**Computed values of volume per atom and density for crystals that contain oxygen**

Using CHGNet 0.3.0 in the chgnet package, the volume per atom and density were calculated for 10 crystals that contain oxygen, and these values make up the table below. While the other values come from the calculations, the mean atomic mass is fixed by the formula of each crystal.

\begin{tabular}{lrrrr}
\hline
crystal & structure & volume per atom (Å³) & density (g/cm³) & mean atomic mass (u) \\
\hline
SiO2 & P6\_322 & 16.2 & 2.056 & 20.03 \\
Cs2KScV2O8 & P3m1 & 18.0 & 3.814 & 41.41 \\
Fe2OF3 & Amm2 & 12.3 & 4.159 & 30.78 \\
Ge2N2O & Cc & 13.6 & 4.611 & 37.85 \\
La2WO6 & I-42m & 17.0 & 6.070 & 61.96 \\
LaAlO3 & R-3c & 11.1 & 6.375 & 42.78 \\
LaFeO3 & R-3c & 12.5 & 6.449 & 48.55 \\
La2TiNiO6 & Fm-3m & 12.2 & 6.547 & 48.04 \\
CoBiO3 & R3m & 11.8 & 8.906 & 63.18 \\
LuTaO4 & C2/c & 12.0 & 9.694 & 69.99 \\
\hline
\end{tabular}

The density and the volume per atom appear to be inversely linked, since a higher density generally comes with a smaller volume per atom in this set. One exception can be seen when comparing La2WO6 with Fe2OF3. Although La2WO6 has the higher density (6.070 g/cm³ against 4.159 g/cm³), its volume per atom of 17.0 Å³ is larger than that of Fe2OF3, which is 12.3 Å³. Since La2WO6 has heavier atoms on average than Fe2OF3 (61.96 u against 30.78 u), it ends up denser despite its larger volume per atom. Density being mean atomic mass over volume per atom, this difference in mass accounts for the result.